Data memo: change in volume per atom and distance to the site's neighbours of point defects in crystals that contain aluminium

For each of 13 point defects in crystals that contain aluminium, the change in volume per atom and distance to the site's neighbours were calculated with r2SCAN using GPAW and are given in the table below.

```json
[
  {"crystal": "Al2B3N5", "crystal structure": "Cm", "defect": "6.67% C", "change in volume (%)": 0.71, "mean distance to neighbours (Å)": 1.548},
  {"crystal": "TiNbAlC", "crystal structure": "P-3m1", "defect": "Ta-doped, cell of 32 atoms", "change in volume (%)": -0.11, "mean distance to neighbours (Å)": 2.162},
  {"crystal": "Al2Ga3As5", "crystal structure": "R3m", "defect": "Fe-doped, cell of 30 atoms", "change in volume (%)": -0.12, "mean distance to neighbours (Å)": 2.435},
  {"crystal": "Al3As2P", "crystal structure": "I-4m2", "defect": "Ge-doped, cell of 30 atoms", "change in volume (%)": 0.51, "mean distance to neighbours (Å)": 2.489},
  {"crystal": "Al2GaIn3Sb3As3", "crystal structure": "Cm", "defect": "16.7% Ge", "change in volume (%)": -0.97, "mean distance to neighbours (Å)": 2.599},
  {"crystal": "Al2SbAs", "crystal structure": "R3m", "defect": "Sn-doped, cell of 28 atoms", "change in volume (%)": 0.01, "mean distance to neighbours (Å)": 2.612},
  {"crystal": "AlIn2Sb2As", "crystal structure": "P3m1", "defect": "S-doped, cell of 24 atoms", "change in volume (%)": -1.67, "mean distance to neighbours (Å)": 2.617},
  {"crystal": "AlNi", "crystal structure": "P3m1", "defect": "16.7% Fe", "change in volume (%)": 1.31, "mean distance to neighbours (Å)": 2.631},
  {"crystal": "LiAl", "crystal structure": "Fd-3m", "defect": "3.12% Zn", "change in volume (%)": -0.64, "mean distance to neighbours (Å)": 2.670},
  {"crystal": "CsAl3", "crystal structure": "I-4m2", "defect": "Cd-doped, cell of 24 atoms", "change in volume (%)": 0.95, "mean distance to neighbours (Å)": 2.714},
  {"crystal": "Na3AlP2", "crystal structure": "Ibam", "defect": "6.25% Te", "change in volume (%)": 2.85, "mean distance to neighbours (Å)": 2.848},
  {"crystal": "ZrTiAl2Sb2", "crystal structure": "F222", "defect": "25% As", "change in volume (%)": -3.44, "mean distance to neighbours (Å)": 3.096},
  {"crystal": "CaAl2", "crystal structure": "cubic Laves", "defect": "25% La", "change in volume (%)": 1.49, "mean distance to neighbours (Å)": 3.371}
]
```

The data give no clear link between the distance to the site's neighbours and the change in volume per atom. The extremes of distance to the site's neighbours are 3.371 Å for CaAl2 with 25% La and 1.548 Å for Al2B3N5 with 6.67% C.